Crystals of space group R-3: calculated minimum optical phonon frequency, band gap, density and formation energy

For 11 crystals of space group R-3, the minimum optical phonon frequency, band gap, density and formation energy were calculated with r2SCAN using the unnamed code and are given below.

| crystal | min. optical phonon at Γ (cm⁻¹) | band gap (eV) | density (g/cm³) | formation energy (eV/atom) |
|---|---|---|---|---|
| PdSnCl6 | -30.0 | 0.0 | 3.78 | -0.81 |
| Al6Ag | 106.6 | 0.0 | 3.94 | 0.03 |
| MnCoF6 | 130.2 | 0.8 | 4.00 | -2.55 |
| MnNiF6 | 142.7 | 1.9 | 4.14 | -2.53 |
| LiNbO3 | 173.7 | 4.4 | 4.41 | -2.77 |
| MgGeO3 | 204.3 | 4.9 | 4.96 | -2.34 |
| PdSnBr6 | 49.4 | 0.0 | 5.06 | -0.63 |
| CaSnO3 | 157.7 | 3.8 | 5.14 | -2.49 |
| ZnSiO3 | 147.5 | 4.7 | 5.24 | -2.37 |
| HfCdO3 | 105.9 | 3.6 | 8.57 | -2.76 |
| Ni5AuSn6 | 71.1 | 0.0 | 9.30 | -0.19 |

In general, the minimum optical phonon frequency is higher where the band gap is larger. HfCdO3 does not follow this tendency: its band gap is larger than that of MnCoF6 (3.6 eV compared with 0.8 eV), yet its minimum optical phonon frequency is lower (105.9 cm⁻¹ compared with 130.2 cm⁻¹). Among these crystals, the minimum optical phonon frequency is highest for MgGeO3, at 204.3 cm⁻¹, and lowest for PdSnCl6, at -30.0 cm⁻¹. Averaged over the 4 crystals that contain tin, the minimum optical phonon frequency is 62.0 cm⁻¹, compared with 144.4 cm⁻¹ for the rest.

Imaginary phonon frequencies are reported here with a negative sign. Wherever one appears, the structure is unstable in this form.